# Computed distance to the site's neighbours, substitution energy and change in volume per atom of tellurium-doped crystals that contain bromine

Calculated distance to the site's neighbours, substitution energy and change in volume per atom are given here for 6 tellurium-doped crystals that contain bromine. The method is PBE+D3(BJ), and the program is GPAW 26.7.0.

| crystal | crystal structure | defect | mean distance to neighbours (Å) | substitution energy (eV) | change in volume (%) |
|---|---|---|---|---|---|
| CuIBr | P-4m2 | Te-doped, cell of 24 atoms | 2.5195 | 1.1 | -0.90 |
| SiPBr | Ima2 | Te-doped, cell of 30 atoms | 2.5825 | 1.2 | -0.69 |
| Al2Se2BrCl | Pmm2 | Te-doped, −1.2% biaxial strain in the (001) plane, cell of 24 atoms | 2.6204 | 2.5 | 1.82 |
| CdHgBr4 | P-4m2 | Te-doped, +0.75% biaxial strain in the (001) plane, cell of 24 atoms | 2.7076 | 1.7 | 0.28 |
| Ta2PdBr3N3 | Cm | Te-doped, cell of 27 atoms | 2.8439 | 1.4 | 0.38 |
| MgBr2 | CdI2 type | Te-doped, −0.5% biaxial strain in the (0001) plane, cell of 27 atoms | 2.8846 | 3.4 | 1.77 |

The substitution energy is highest for Te-doped MgBr2 (3.4 eV). It is lowest for Te-doped CuIBr (1.1 eV). Crystals with a higher substitution energy mostly have a larger change in volume per atom as well. The rule has exceptions. The tendency fails for Te-doped CdHgBr4 and Te-doped Ta2PdBr3N3. The substitution energy is 1.7 eV for Te-doped CdHgBr4 and 1.4 eV for Te-doped Ta2PdBr3N3. The change in volume per atom is 0.28 % for Te-doped CdHgBr4 and 0.38 % for Te-doped Ta2PdBr3N3, so that of Te-doped CdHgBr4 is smaller.